Calculations with HSE06 in VASP 6.6.1 provide the minimum direct gaps of the 8 crystals of three elements gathered in the table below. The crystal structures used here had been relaxed beforehand with PBEsol. The mean atomic mass is listed alongside the calculated values, although it follows simply from the composition given by the formula.

```
crystal     structure  mean atomic mass (u)  minimum direct gap (eV)
Al2SnO5          Pnma                  31.6                    4.403
Ag2ClF         P4/mmm                  67.5                    4.229
Zn4SeS3          P3m1                  54.6                    2.850
Cs2PdC2         P-3m1                  79.3                    2.593
Pb2SeS          P-4m2                 131.4                    1.413
ZrNiSn   half-Heusler                  89.5                    1.230
CaAgSb           Pnma                  89.9                    0.784
KLiTe2       P6_3/mmc                  75.3                    0.753
```

A tendency can be seen between the two properties, in that a higher mean atomic mass usually comes with a smaller minimum direct gap. The tendency does not hold everywhere. Compared with KLiTe2, Pb2SeS has the higher mean atomic mass (131.4 u against 75.3 u) but a minimum direct gap that is larger, 1.413 eV against 0.753 eV.